# Bulk modulus, longitudinal speed of sound and shear modulus for a set of crystals that contain ruthenium

Below are 9 crystals that contain ruthenium. Their bulk modulus, longitudinal speed of sound and shear modulus come from AM05 calculations run in VASP 6.6.1.

\begin{tabular}{lrrrr}
\hline
crystal & structure & bulk modulus (GPa) & longitudinal speed of sound (km/s) & shear modulus (GPa) \\
\hline
TiRu & CsCl type & 234 & 6.68 & 119 \\
AlRu2Ge & P4/mmm & 240 & 6.45 & 116 \\
Al2NiRu & P4/mmm & 193 & 6.94 & 111 \\
HfRu & CsCl type & 217 & 5.04 & 107 \\
FeRu2Sn & Heusler & 227 & 5.75 & 98 \\
ZrRu & CsCl type & 199 & 5.76 & 87 \\
RuGe & CsCl type & 245 & 5.80 & 87 \\
FeRu2Pb & Heusler & 208 & 4.93 & 78 \\
ScRu & CsCl type & 155 & 5.51 & 57 \\
\hline
\end{tabular}

No crystal here has a longitudinal speed of sound above that of Al2NiRu, which is 6.94 km/s, and none has one below that of FeRu2Pb, which is 4.93 km/s. As a tendency, the crystals with the higher longitudinal speeds of sound are also those with the higher shear moduli, with some exceptions. ZrRu and HfRu go the other way. Although the longitudinal speed of sound of ZrRu is higher (5.76 km/s versus 5.04 km/s), its shear modulus of 87 GPa is lower than the 107 GPa found for HfRu. The series TiRu 6.68 km/s, ZrRu 5.76 km/s, HfRu 5.04 km/s differs in one element only, taken from successive rows of one group. The longitudinal speed of sound falls throughout.